# Crystals with the rutile structure that contain oxygen and their calculated band gaps

These 9 crystals with the rutile structure that contain oxygen are listed with their band gaps, which we calculated with HSE06 in the unnamed code. The atoms sit where a prior r2SCAN relaxation put them. Mean atomic mass is read off the composition, so it is not a result of the runs.

| crystal | mean atomic mass (u) | band gap (eV) |
|---|---|---|
| TaO2 | 71 | 0.0 |
| RuO2 | 44 | 0.0 |
| WO2 | 72 | 0.0 |
| IrO2 | 75 | 0.0 |
| SnO2 | 50 | 2.8 |
| GeO2 | 35 | 3.7 |
| ZrO2 | 41 | 5.2 |
| HfO2 | 70 | 5.6 |
| SiO2 | 20 | 7.7 |

- Down one group, SiO2 7.7 eV, GeO2 3.7 eV, SnO2 2.8 eV, the band gap decreases each time.
- A larger band gap usually comes with a lower mean atomic mass here, with some exceptions.
- Take HfO2 and RuO2: the band gap is larger for HfO2 (5.6 eV against 0.0 eV), but the mean atomic mass is higher (70 u against 44 u).